Calculated net spin moment per atom, band gap and lattice parameter a for 14 crystals with the cubic perovskite structure. Method: PBE. Code: Quantum ESPRESSO.

```
crystal  net moment per atom (μB)  band gap (eV)   a (Å)
RbMnF3                      1.000          1.618  4.2997
NaMnF3                      1.000          0.189  4.1918
SrMnO3                      0.601          0.000  3.8413
MgMnO3                      0.600          0.000  3.7061
LaCrO3                      0.600          0.359  3.8999
KVF3                        0.600          0.727  4.1777
LaFeS3                      0.573          0.000  4.5884
LaFeTe3                     0.570          0.000  5.2319
SrRuO3                      0.424          0.000  3.9658
CaRuO3                      0.406          0.000  3.9218
KCoF3                       0.000          0.000  4.0992
KTiH3                       0.000          0.000  3.9877
KFeF3                       0.000          0.000  4.1579
KVH3                        0.000          1.531  3.8869
```

No clear link between net spin moment per atom and lattice parameter a in this table. LaFeTe3 has the largest lattice parameter a in the table, 5.2319 Å. MgMnO3 has the smallest, 3.7061 Å.